# Crystals that contain lithium, calculated band gap and effective hole mass

Listed: 10 crystals that contain lithium, with their band gap and effective hole mass from LDA calculations in SIESTA 5.4.2. Before these calculations, the structures had been relaxed with PBEsol. The column of mean atomic mass is derived from the formula alone.

| crystal | structure | band gap (eV) | mean atomic mass (u) | hole mass (mₑ) |
|---|---|---|---|---|
| LiNbS3 | R-3 | 0.86 | 39.21 | 0.803 |
| KLiS2 | P6_3/mmc | 1.51 | 27.54 | 0.955 |
| LiGaS2 | Pmn2_1 | 1.40 | 35.20 | 1.008 |
| KLiTaNbS6 | R3 | 0.49 | 51.23 | 1.042 |
| LiCrS2 | C2/m | 0.59 | 30.76 | 1.384 |
| Li2TaNbO6 | Pmm2 | 1.68 | 38.37 | 1.614 |
| Li2TaNbO6 | R-3 | 2.71 | 38.37 | 1.652 |
| KLiNb2O6 | R32 | 1.80 | 32.78 | 1.974 |
| Li4TaNb3O12 | R3 | 3.34 | 33.97 | 2.109 |
| CaLi2PbO4 | I-42m | 1.59 | 40.64 | 3.211 |

Of all entries, CaLi2PbO4 has the largest effective hole mass and LiNbS3 the smallest: 3.211 mₑ and 0.803 mₑ. In most cases, the crystal with the larger effective hole mass also has the larger band gap.

LiCrS2 and KLiS2 go against this. LiCrS2 has the larger effective hole mass (1.384 mₑ against 0.955 mₑ), yet its band gap is smaller: 0.59 eV against 1.51 eV. Of the crystals, 5 contain sulfur. Their mean effective hole mass is 1.038 mₑ, against 2.112 mₑ for the others.